## Calculated density of states near the Fermi level and work function of films with (111) faces

For 7 films with (111) faces, density of states near the Fermi level and work function were computed at the SCAN level using GPAW and are summarized in the table. The calculations used structures relaxed at the PBE level.

\begin{tabular}{lrrrr}
\hline
crystal & crystal structure & film & DOS within 0.2 eV of the Fermi level (states/eV per atom) & work function (eV) \\
\hline
Zr2Cd3Ir3(111) & – & 9 Å, Cd at the surface & 0.4 & 4.33 \\
Ag(111) & fcc & 7.2 Å & 0.3 & 4.52 \\
CuRh(111) & – & 9 Å, Cu at the surface & 1.2 & 4.72 \\
Ti4Ni3W2(111) & – & 10 Å, W at the surface & 1.1 & 4.79 \\
ZrIr3(111) & – & 9 Å, Ir at the surface & 1.0 & 4.80 \\
Rh(111) & – & 9 Å, Rh at the surface & 1.5 & 5.13 \\
PtRh(111) & – & 9 Å, Pt at the surface & 1.5 & 5.60 \\
\hline
\end{tabular}

Averaged over the 3 crystals that contain rhodium, the density of states near the Fermi level is 1.4 states/eV per atom. The other crystals average 0.7 states/eV per atom. In most cases the density of states near the Fermi level is higher where the work function is larger. ZrIr3(111) deviates from this trend: its work function (4.80 eV) exceeds that of CuRh(111) (4.72 eV), yet its density of states near the Fermi level (1.0 states/eV per atom) is lower than that of CuRh(111) (1.2 states/eV per atom).